### A computational survey of density, volume per atom and lattice parameter c in crystals of space group P4/mmm that contain tellurium

This table collects LDA results for the density, volume per atom and lattice parameter c of 18 crystals of space group P4/mmm that contain tellurium. I performed the calculations with SIESTA. As is usual for LDA, the volumes here are likely a little too small, and the densities correspondingly a little too high. I stress that calculations of this kind cannot tell whether every crystal here can be synthesised. Some are known only on paper.

```json
[
  {"crystal": "Li5AlTeN2", "density (g/cm³)": 2.7, "volume per atom (Å³)": 14.64, "c (Å)": 7.407},
  {"crystal": "Li5ScTeN2", "density (g/cm³)": 2.9, "volume per atom (Å³)": 15.03, "c (Å)": 8.001},
  {"crystal": "Li5GaTeN2", "density (g/cm³)": 3.2, "volume per atom (Å³)": 15.09, "c (Å)": 7.432},
  {"crystal": "Li5InTeN2", "density (g/cm³)": 3.5, "volume per atom (Å³)": 16.00, "c (Å)": 7.951},
  {"crystal": "Al2TeSe", "density (g/cm³)": 5.2, "volume per atom (Å³)": 20.72, "c (Å)": 6.999},
  {"crystal": "Ga2TeSe", "density (g/cm³)": 6.6, "volume per atom (Å³)": 21.93, "c (Å)": 7.357},
  {"crystal": "Hg2TeS", "density (g/cm³)": 10.0, "volume per atom (Å³)": 23.37, "c (Å)": 5.701},
  {"crystal": "Cd4Te2SeS", "density (g/cm³)": 7.1, "volume per atom (Å³)": 23.75, "c (Å)": 5.750},
  {"crystal": "Hg4Te2SeS", "density (g/cm³)": 10.0, "volume per atom (Å³)": 24.26, "c (Å)": 5.769},
  {"crystal": "In2TeSe", "density (g/cm³)": 7.2, "volume per atom (Å³)": 25.02, "c (Å)": 7.606},
  {"crystal": "CuPbTe2", "density (g/cm³)": 8.2, "volume per atom (Å³)": 26.66, "c (Å)": 5.893},
  {"crystal": "HgCdTe2", "density (g/cm³)": 8.8, "volume per atom (Å³)": 26.67, "c (Å)": 5.965},
  {"crystal": "Sn2TeS", "density (g/cm³)": 6.0, "volume per atom (Å³)": 27.48, "c (Å)": 6.037},
  {"crystal": "Sn4Te2SeS", "density (g/cm³)": 6.2, "volume per atom (Å³)": 28.19, "c (Å)": 6.088},
  {"crystal": "Sn2TeSe", "density (g/cm³)": 6.4, "volume per atom (Å³)": 28.70, "c (Å)": 6.125},
  {"crystal": "Pb2TeS", "density (g/cm³)": 8.1, "volume per atom (Å³)": 29.40, "c (Å)": 6.190},
  {"crystal": "NaBiTe2", "density (g/cm³)": 6.7, "volume per atom (Å³)": 30.37, "c (Å)": 6.151},
  {"crystal": "Pb2TeSe", "density (g/cm³)": 8.4, "volume per atom (Å³)": 30.59, "c (Å)": 6.258}
]
```

A larger lattice parameter c mostly goes along with a lower density in this set. An exception is found for In2TeSe and Sn2TeS: the lattice parameter c of In2TeSe is larger (7.606 Å against 6.037 Å), yet its density is higher (7.2 g/cm³ against 6.0 g/cm³). Down the group, the lattice parameter c grows at each step: Al2TeSe 6.999 Å, Ga2TeSe 7.357 Å, In2TeSe 7.606 Å. The 4 crystals that contain lithium have a mean lattice parameter c of 7.698 Å, against 6.278 Å for the rest.